## Table of longitudinal speed of sound and shear modulus: crystals that contain tantalum

For 9 crystals that contain tantalum, the longitudinal speed of sound and shear modulus were calculated with MACE-MPA-0 using MACE, and the table gives the results.

```
crystal	longitudinal speed of sound (km/s)	shear modulus (GPa)
TaNbSi4 (P2)	7.74	149.16
TaVO4 (P2_1)	6.22	80.86
ScTaO4 (P2/c)	6.22	68.88
TaO2 (Pa-3)	5.97	66.73
Ta2Zn2O7 (Fd-3m)	5.68	71.62
TaNbCo8Mo2 (P3m1)	5.68	86.02
HfTa2NiO8 (P2)	5.57	70.61
LuYTaNbO8 (P2)	5.23	57.68
TaReTe2S2 (Imm2)	3.45	24.29
```

In most pairs, the crystal with the higher longitudinal speed of sound also has the higher shear modulus. ScTaO4 and TaNbCo8Mo2 run against this tendency: ScTaO4 has the higher longitudinal speed of sound (6.22 km/s against 5.68 km/s), yet its shear modulus is lower, 68.88 GPa against 86.02 GPa.

Whether every one of these crystals can be made is not settled by such calculations. Some are known only on paper.